# Mean nearest-neighbour distance and lattice parameter c of crystals of space group P-6 that contain germanium

Below are 8 crystals of space group P-6 that contain germanium. For each one, the table shows the mean nearest-neighbour distance and lattice parameter c that come out of our LDA calculations in GPAW. These calculations do not tell us whether all of these crystals can be made, and some of them exist only on paper.

```json
[
  {"crystal": "Si3Ge3N8", "mean nearest-neighbour distance (Å)": 1.7597, "c (Å)": 2.985},
  {"crystal": "Hf3Ge3N8", "mean nearest-neighbour distance (Å)": 1.8943, "c (Å)": 3.225},
  {"crystal": "Ti3Co3Si2Ge", "mean nearest-neighbour distance (Å)": 2.3767, "c (Å)": 3.640},
  {"crystal": "Ta3Co3Si2Ge", "mean nearest-neighbour distance (Å)": 2.4079, "c (Å)": 3.609},
  {"crystal": "Nb3Co3Si2Ge", "mean nearest-neighbour distance (Å)": 2.4146, "c (Å)": 3.606},
  {"crystal": "Mn3Pd3Si2Ge", "mean nearest-neighbour distance (Å)": 2.4378, "c (Å)": 3.426},
  {"crystal": "Hf3Co3Si2Ge", "mean nearest-neighbour distance (Å)": 2.4723, "c (Å)": 3.763},
  {"crystal": "Zr3Co3Si2Ge", "mean nearest-neighbour distance (Å)": 2.4897, "c (Å)": 3.786}
]
```

Zr3Co3Si2Ge has the largest mean nearest-neighbour distance in the table, 2.4897 Å, and Si3Ge3N8 has the smallest, 1.7597 Å. The table shows a clear tendency. Crystals whose lattice parameter c is larger mostly have a mean nearest-neighbour distance that is larger too. Compare Ti3Co3Si2Ge with Mn3Pd3Si2Ge. With 3.640 Å against 3.426 Å, Ti3Co3Si2Ge has the larger lattice parameter c, yet its mean nearest-neighbour distance of 2.3767 Å comes out smaller than the 2.4378 Å we find for Mn3Pd3Si2Ge. Look at Ti3Co3Si2Ge 2.3767 Å, Zr3Co3Si2Ge 2.4897 Å, Hf3Co3Si2Ge 2.4723 Å. Only one element changes, down a group, yet the mean nearest-neighbour distance doesn't keep going the same way.